# Mean nearest-neighbour distance and minimum direct gap in crystals that contain gallium

The following table contains the mean nearest-neighbour distance and minimum direct gap of 13 crystals that contain gallium. None of the values are measured. They were obtained from calculations with rVV10 in VASP.

| crystal | structure | mean nearest-neighbour distance (Å) | minimum direct gap (eV) |
|---|---|---|---|
| GaInSeS | P-6m2 | 2.55 | 0.2 |
| AlGaIn2S4 | I-42m | 2.50 | 0.2 |
| GaSe | R3m | 2.50 | 0.3 |
| GaInP2 | P-4m2 | 2.46 | 0.5 |
| Al2GaIn2N5 | R3m | 1.97 | 0.6 |
| GaB2As3 | Imm2 | 2.17 | 0.8 |
| GaInSe2 | Cm | 2.58 | 0.9 |
| GaP | wurtzite | 2.39 | 1.2 |
| GaSBr | Pmmn | 2.49 | 1.3 |
| Ga2O3 | C2/m | 1.90 | 1.7 |
| ScZnGaO4 | R3m | 2.00 | 2.1 |
| AlGa2N3 | R3 | 1.94 | 2.2 |
| AlGa2B2N5 | Imm2 | 1.71 | 3.0 |

In general, the minimum direct gap is smaller where the mean nearest-neighbour distance is larger, with some exceptions. A case that does not fit is that of GaSBr and Al2GaIn2N5. The mean nearest-neighbour distance is 2.49 Å for GaSBr and 1.97 Å for Al2GaIn2N5, and the minimum direct gap is 1.3 eV and 0.6 eV, so the crystal with the larger mean nearest-neighbour distance here has the larger minimum direct gap.

Little separates Al2GaIn2N5 and ScZnGaO4 in mean nearest-neighbour distance (1.97 Å and 2.00 Å), but their minimum direct gap clearly differs, at 0.6 eV and 2.1 eV respectively. The mean nearest-neighbour distance ranges from 1.71 Å for AlGa2B2N5 to 2.58 Å for GaInSe2.